# Table of gap between filled and empty levels, change in volume per atom, distance to the site's neighbours and maximum atomic spin moment for lead-doped crystals

The following table reports calculated gap between filled and empty levels, change in volume per atom, distance to the site's neighbours and maximum atomic spin moment for 9 lead-doped crystals. The calculations were made with HSE06, and the unnamed code was used throughout.

```
crystal     crystal structure                      defect  gap between filled and empty levels (eV)  change in volume (%)  mean distance to neighbours (Å)  max. spin moment of an atom (μB)
Sc4C3                   I-43d  Pb-doped, cell of 28 atoms                                     0.443                  1.88                            2.325                             0.085
NbGaO4                   C2/m  Pb-doped, cell of 36 atoms                                     1.140                  4.74                            2.264                             0.210
CaAl2O4                P2_1/m  Pb-doped, cell of 28 atoms                                     1.099                  7.13                            2.238                             0.214
Zn2AlCuTe4              I-42m  Pb-doped, cell of 40 atoms                                     0.393                  2.08                            2.966                             0.114
AgGaS2                  I-42d  Pb-doped, cell of 64 atoms                                     0.576                  1.63                            2.640                             0.144
SrAl4O7                  C2/c  Pb-doped, cell of 48 atoms                                     1.630                  2.82                            2.182                             0.263
NiO                      R-3m  Pb-doped, cell of 28 atoms                                     2.876                  6.28                            2.363                             1.712
CuBC4N4                 P-43m  Pb-doped, cell of 40 atoms                                     1.417                  6.32                            2.606                             0.211
Cu2AgPS4               Pmn2_1  Pb-doped, cell of 32 atoms                                     0.820                  5.17                            2.758                             0.221
```

The gap between filled and empty levels generally increases with the maximum atomic spin moment. Where the maximum atomic spin moment is larger, the gap between filled and empty levels is for the most part larger too. An exception is found in Pb-doped Cu2AgPS4 and Pb-doped NbGaO4. The maximum atomic spin moment of Pb-doped Cu2AgPS4 is larger (0.221 μB against 0.210 μB), but its gap between filled and empty levels, at 0.820 eV, is smaller than that of Pb-doped NbGaO4, at 1.140 eV. The 4 crystals that contain oxygen have a mean gap between filled and empty levels of 1.686 eV, while the remaining crystals have a mean of 0.730 eV. The gap between filled and empty levels ranges from 0.393 eV for Pb-doped Zn2AlCuTe4 to 2.876 eV for Pb-doped NiO.